## Calculated lattice parameter a, band gap and density for crystals with the rock-salt structure

We calculated the lattice parameter a, band gap and density of 11 crystals with the rock-salt structure with PBEsol+D3 in SIESTA. The table gives the values. The mean atomic mass was taken from the chemical formula and was not calculated.

<table>
<tr><th>crystal</th><th>a (Å)</th><th>band gap (eV)</th><th>mean atomic mass (u)</th><th>density (g/cm³)</th></tr>
<tr><td>AlN</td><td>4.04</td><td>4.55</td><td>20.49</td><td>4.1</td></tr>
<tr><td>NaF</td><td>4.60</td><td>6.29</td><td>20.99</td><td>2.9</td></tr>
<tr><td>NaH</td><td>4.73</td><td>3.70</td><td>12.00</td><td>1.5</td></tr>
<tr><td>SrO</td><td>5.10</td><td>3.15</td><td>51.81</td><td>5.2</td></tr>
<tr><td>AgCl</td><td>5.41</td><td>0.94</td><td>71.66</td><td>6.0</td></tr>
<tr><td>NaCl</td><td>5.58</td><td>5.16</td><td>29.22</td><td>2.2</td></tr>
<tr><td>CaS</td><td>5.60</td><td>2.13</td><td>36.07</td><td>2.7</td></tr>
<tr><td>NaBr</td><td>5.88</td><td>4.31</td><td>51.45</td><td>3.4</td></tr>
<tr><td>CsF</td><td>5.91</td><td>5.45</td><td>75.95</td><td>4.9</td></tr>
<tr><td>KCl</td><td>6.25</td><td>5.22</td><td>37.27</td><td>2.0</td></tr>
<tr><td>NaI</td><td>6.31</td><td>3.95</td><td>74.95</td><td>4.0</td></tr>
</table>

In this set, the lattice parameter a was largest for NaI, with 6.31 Å, and smallest for AlN, with 4.04 Å. On the whole, the mean atomic mass was higher where the lattice parameter a was larger, although the tendency was not strict. Comparing CaS with SrO went against the tendency: the lattice parameter a of CaS was larger (5.60 Å against 5.10 Å), yet its mean atomic mass was lower (36.07 u against 51.81 u). The tendency was also broken by KCl and AgCl. At 6.25 Å, the lattice parameter a of KCl was larger than the 5.41 Å of AgCl, but the mean atomic mass of KCl, at 37.27 u, was lower than the 71.66 u found for AgCl. The lattice parameter a increased step by step along NaF 4.60 Å, NaCl 5.58 Å, NaBr 5.88 Å, NaI 6.31 Å, where only one element changed, going down its group. KCl and NaI had nearly the same lattice parameter a (6.25 Å and 6.31 Å) but a clearly different mean atomic mass: 37.27 u against 74.95 u.